The table below lists the maximum atomic spin moment, maximum gap near the Fermi level and change in volume per atom of 12 point defects in crystals that contain oxygen, which we calculate with PBEsol in the unnamed plane-wave code.

| crystal | crystal structure | defect | max. spin moment of an atom (μB) | max. gap near the Fermi level (eV) | change in volume (%) |
|---|---|---|---|---|---|
| BaZrO3 | cubic perovskite | 8.33% P | 0.436 | 2.0 | 8.08 |
| CaCO3 | R-3c | Cl-doped, cell of 40 atoms | 0.195 | 2.6 | 4.12 |
| CsBe2BO3F2 | R32 | Cl-doped, cell of 36 atoms | 0.110 | 5.7 | 3.72 |
| MgO2 | Pa-3 | Y-doped, cell of 48 atoms | 0.068 | 2.8 | 2.76 |
| SrTiO3 | I4/mcm | C-doped, cell of 40 atoms | 0.974 | 0.7 | 1.62 |
| ZrO2 | rutile | N-doped, cell of 24 atoms | 0.586 | 2.6 | 0.86 |
| SiO2 | P4_12_12 | 12.5% Au | 0.237 | 2.6 | 0.73 |
| MgZn4CdO6 | Cm | Mn-doped, cell of 24 atoms | 3.794 | 0.3 | 0.72 |
| Na2CO3 | C2/m | 12.5% B | 0.178 | 3.8 | 0.52 |
| In2O3 | R-3c | Pd-doped, cell of 30 atoms | 0.493 | 0.8 | -0.81 |
| MgMoO4 | C2/m | V-doped, cell of 24 atoms | 0.325 | 3.2 | -1.17 |
| SrO2 | Cmcm | Sc-doped, cell of 48 atoms | 0.602 | 2.1 | -4.46 |

The table shows a general tendency for the maximum atomic spin moment to decrease as the maximum gap near the Fermi level increases, although not in every case. The tendency does not hold for N-doped ZrO2 and BaZrO3 with 8.33% P. With 2.6 eV against 2.0 eV, N-doped ZrO2 has the larger maximum gap near the Fermi level, yet its maximum atomic spin moment is larger: 0.586 μB against 0.436 μB. Another exception appears with Na2CO3 with 12.5% B and Y-doped MgO2. The maximum gap near the Fermi level of Na2CO3 with 12.5% B is larger, 3.8 eV compared with 2.8 eV for Y-doped MgO2, but its maximum atomic spin moment (0.178 μB) is larger than that of Y-doped MgO2 (0.068 μB). The maximum gap near the Fermi level ranges from 0.3 eV for Mn-doped MgZn4CdO6 to 5.7 eV for Cl-doped CsBe2BO3F2.